Computed volume per atom, density and estimated Vickers hardness, crystals of two elements

Below are 7 crystals of two elements with their volume per atom, density and estimated Vickers hardness, all calculated with vdW-DF-cx using SIESTA.

| crystal | volume per atom (Å³) | density (g/cm³) | estimated Vickers hardness (GPa) |
|---|---|---|---|
| InAs (zinc blende) | 29.09 | 5.415 | 3.8 |
| InP (zinc blende) | 26.11 | 4.636 | 4.6 |
| Si3Ge (P-4m2) | 21.30 | 3.057 | 8.6 |
| SiC (zinc blende) | 10.57 | 3.148 | 28.5 |
| SiC (wurtzite) | 10.56 | 3.151 | 28.3 |
| SiC (P6_3mc) | 10.56 | 3.152 | 28.4 |
| BN (wurtzite) | 5.98 | 3.444 | 57.9 |

Of these, BN has the highest estimated Vickers hardness (57.9 GPa) and InAs the lowest estimated Vickers hardness (3.8 GPa). As a tendency, the estimated Vickers hardness is lower where the volume per atom is larger. SiC (zinc blende) and SiC (wurtzite) go against it. Although the volume per atom of SiC (zinc blende) (10.57 Å³) is larger than that of SiC (wurtzite) (10.56 Å³), its estimated Vickers hardness (28.5 GPa) is higher than the 28.3 GPa of SiC (wurtzite).